Listed below are 16 crystals that contain indium with their Young's modulus and transverse speed of sound, as obtained from MACE-MPA-0 calculations in MACE.

| crystal | Young's modulus (GPa) | transverse speed of sound (km/s) |
|---|---|---|
| In4As3P (Pm) | 62.7 | 2.2 |
| ScAlGa2In4O12 (P1) | 71.9 | 2.2 |
| AlGa2In2Sb2As3 (Cm) | 63.8 | 2.2 |
| ZrIn2N3 (Immm) | 116.5 | 2.4 |
| In2Fe4Co (R-3m) | 139.0 | 2.5 |
| GaIn2AsP2 (Cm) | 75.3 | 2.5 |
| YGaIn2N4 (Pm) | 100.3 | 2.5 |
| GaIn2BiO6 (R3) | 136.6 | 2.6 |
| In2CO (P4/mmm) | 146.2 | 2.7 |
| GaIn5N6 (Pmm2) | 135.9 | 2.8 |
| AlInS3 (R3c) | 83.9 | 2.8 |
| AlGa6InO12 (P1) | 140.9 | 3.1 |
| Al2InFe3Co6 (Immm) | 232.0 | 3.4 |
| YSc2In3N6 (Cm) | 229.8 | 3.7 |
| YSc4In3N8 (Pm) | 266.8 | 4.2 |
| Ti3InN4 (Pm-3m) | 323.6 | 4.5 |

The Young's modulus and the transverse speed of sound largely increase together: the higher the transverse speed of sound, the higher the Young's modulus in most cases. One deviation is found for AlInS3 and In2Fe4Co. The transverse speed of sound is 2.8 km/s for AlInS3 and 2.5 km/s for In2Fe4Co, while the Young's modulus is 83.9 GPa and 139.0 GPa, so the Young's modulus of AlInS3 is lower despite its higher transverse speed of sound. At the upper end of the range of Young's modulus lies Ti3InN4 with 323.6 GPa. At the lower end lies In4As3P with 62.7 GPa. The average Young's modulus differs between the 3 crystals that contain arsenic (67.3 GPa) and the rest of the table (163.3 GPa).